## Crystals of space group P3m1 compared by longitudinal speed of sound and Debye temperature

This table covers 9 crystals of space group P3m1. For each, it gives the longitudinal speed of sound and Debye temperature, calculated with GFN1-xTB in tblite 0.8.0.

```
crystal     longitudinal speed of sound (km/s)  elastic Debye temperature (K)
Al8AsP7                                   6.91                         458.60
Si3Sn                                     5.71                         339.64
Ga5In3P8                                  5.30                         330.87
Al6SbP5                                   5.97                         328.86
AlGa2As2P                                 4.91                         319.26
AlIn3P3N                                  4.80                         275.43
Ge15Pb                                    4.36                         255.04
Ga5InSbAs5                                4.15                         246.05
Ge5Sn2C                                   4.06                         193.67
```

A trend links the two properties. When the longitudinal speed of sound is higher, the Debye temperature is usually higher as well. Compare Al6SbP5 with Si3Sn. The longitudinal speed of sound of Al6SbP5 is higher, at 5.97 km/s against 5.71 km/s. But its Debye temperature is lower, at 328.86 K against 339.64 K. The longitudinal speed of sound is highest for Al8AsP7, at 6.91 km/s, and lowest for Ge5Sn2C, at 4.06 km/s.